For 12 hafnium-doped crystals, the table reports the substitution energy and density of states near the Fermi level, computed at the PBE level in VASP.

```
crystal,crystal structure,defect,substitution energy (eV),DOS within 0.4 eV of the Fermi level (states/eV per atom)
Zr4CN3,R-3m,"Hf-doped, cell of 32 atoms",-0.1,0.28
TiAl6W,P4/mmm,"Hf-doped, cell of 32 atoms",0.2,0.36
NbMoCN,P3m1,"Hf-doped, cell of 36 atoms",-0.1,0.37
NaAu2,cubic Laves,"Hf-doped, cell of 24 atoms",1.6,0.37
ZrTiN2,R-3m,"Hf-doped, cell of 28 atoms",-0.2,0.40
TiNbSi2,Immm,"Hf-doped, cell of 32 atoms",0.1,0.54
TaNi3,Pmmn,"Hf-doped, cell of 32 atoms",-0.5,0.63
LiSc2Ga2,P4/mbm,"Hf-doped, cell of 30 atoms",0.3,0.73
Ba3N,P6_3/mcm,"Hf-doped, cell of 24 atoms",0.0,0.97
Zr2Ni,I4/mcm,"Hf-doped, cell of 24 atoms",0.0,1.17
Ti,Cmmm,"Hf-doped, +3% biaxial strain in the (10-10) plane, cell of 36 atoms",-0.1,1.21
V,bcc,"Hf-doped, cell of 32 atoms",0.8,1.63
```

Of the crystals listed, Hf-doped NaAu2 has the highest substitution energy (1.6 eV) and Hf-doped TaNi3 the lowest (−0.5 eV). In this table, the substitution energy and the density of states near the Fermi level show no clear relation. The energies listed refer to neutral defects, for which atoms are exchanged with the pure elements.